Crystals that contain indium: density and transverse speed of sound

What follows are the calculated density and transverse speed of sound of 11 crystals that contain indium. The method was PET-OMAD-S, and the program was UPET.

| crystal | structure | density (g/cm³) | transverse speed of sound (km/s) |
|---|---|---|---|
| Y3In2Ag | P-3m1 | 6.7 | 1.42 |
| AlInTl2Se4 | I-42m | 6.8 | 1.43 |
| Lu3In2Pt3Sn | Amm2 | 13.2 | 1.76 |
| In4Sb3As | P-43m | 5.7 | 1.91 |
| AlIn2Ni3 | P-3m1 | 8.6 | 2.12 |
| Al2In2Sb3As | Fmm2 | 5.0 | 2.20 |
| Al2In4SbAs5 | Cm | 5.1 | 2.27 |
| GaInS3 | Cm | 4.4 | 2.33 |
| Ga2In2SbP3 | Amm2 | 4.9 | 2.46 |
| Al5GaInAs6P | Cm | 4.1 | 2.92 |
| YSc2In2N5 | Amm2 | 6.4 | 4.17 |

There is a clear tendency here. The density is usually lower when the transverse speed of sound is higher. The tendency does not hold for YSc2In2N5 and Al2In2Sb3As. Of the two, YSc2In2N5 has the higher transverse speed of sound, at 4.17 km/s compared with 2.20 km/s. But its density of 6.4 g/cm³ is higher than the 5.0 g/cm³ of Al2In2Sb3As. Lu3In2Pt3Sn and Y3In2Ag also go against the trend. Lu3In2Pt3Sn has the higher transverse speed of sound, at 1.76 km/s against 1.42 km/s. Yet its density of 13.2 g/cm³ is higher than the 6.7 g/cm³ of Y3In2Ag. The density is highest for Lu3In2Pt3Sn (13.2 g/cm³) and lowest for Al5GaInAs6P (4.1 g/cm³). The mean density comes to 4.5 g/cm³ for the 3 crystals that contain gallium. It comes to 7.2 g/cm³ for all the others.

Not all of these crystals are known to be makeable. Calculations of this kind cannot settle that, and some exist only on paper.